### Computed band gaps for a set of crystals of space group R3m

The table lists the band gaps of 9 crystals of space group R3m, calculated with r2SCAN in VASP. Before these calculations, each structure was relaxed with rev-vdW-DF2. The mean atomic mass is not a calculated result. It follows from the formula.

| crystal | mean atomic mass (u) | band gap (eV) |
|---|---|---|
| GeBiSbTe4 | 130.54 | 0.270 |
| ScGeSbTe4 | 107.11 | 0.000 |
| AlAgTe2 | 97.51 | 0.000 |
| HgSnS2 | 95.86 | 0.680 |
| TiPbSeC | 86.51 | 0.532 |
| CdSnS2 | 73.81 | 0.943 |
| ZnSnS2 | 62.05 | 1.140 |
| TaSi4Ge2C3 | 47.46 | 0.000 |
| Ti2Si3C5 | 24.00 | 0.000 |

Band gap drops steadily down the group: ZnSnS2 1.140 eV, CdSnS2 0.943 eV, HgSnS2 0.680 eV. Knowing the mean atomic mass of a crystal in this table says little about its band gap.